**Calculated net spin moments per atom for crystals that contain lithium**

We calculated the net spin moments per atom of 11 crystals that contain lithium with r2SCAN, using VASP. The table collects the results. Structure relaxation was done separately, with PBE+U. The mean atomic mass is not a calculated result. It follows from the formula.

```json
[
  {"crystal": "LiHfCoO4", "structure": "Imma", "mean atomic mass (u)": 44.05, "net moment per atom (μB)": 0.000},
  {"crystal": "LiNi2SbO4", "structure": "P4/nmm", "mean atomic mass (u)": 38.76, "net moment per atom (μB)": 0.000},
  {"crystal": "LiFeNi2O4", "structure": "P-42_1m", "mean atomic mass (u)": 30.52, "net moment per atom (μB)": 0.000},
  {"crystal": "Li2Nb2Mn2O9", "structure": "C2/c", "mean atomic mass (u)": 30.24, "net moment per atom (μB)": 0.533},
  {"crystal": "LiMn3Ni2O8", "structure": "Imm2", "mean atomic mass (u)": 29.80, "net moment per atom (μB)": 1.000},
  {"crystal": "Li2Co3MoO8", "structure": "Cc", "mean atomic mass (u)": 29.62, "net moment per atom (μB)": 0.071},
  {"crystal": "LiMn3Fe4O12", "structure": "Im-3", "mean atomic mass (u)": 29.36, "net moment per atom (μB)": 1.500},
  {"crystal": "Li2InCoF7", "structure": "Ima2", "mean atomic mass (u)": 29.15, "net moment per atom (μB)": 0.000},
  {"crystal": "Li4CoTeO6", "structure": "C2", "mean atomic mass (u)": 25.86, "net moment per atom (μB)": 0.250},
  {"crystal": "NaLi3Mn4O8", "structure": "C2/m", "mean atomic mass (u)": 24.47, "net moment per atom (μB)": 0.000},
  {"crystal": "Li4V5O12", "structure": "P-3", "mean atomic mass (u)": 22.59, "net moment per atom (μB)": 0.238}
]
```

The mean atomic mass of LiMn3Ni2O8 is 29.80 u, that of Li2Co3MoO8 29.62 u, close to each other. Yet the net spin moment per atom is 1.000 μB for LiMn3Ni2O8 and 0.071 μB for Li2Co3MoO8. Sorting by mean atomic mass does not bring the net spin moment per atom into any clear order. Mean net spin moment per atom: 0.758 μB for the 4 crystals that contain manganese, 0.080 μB for all others.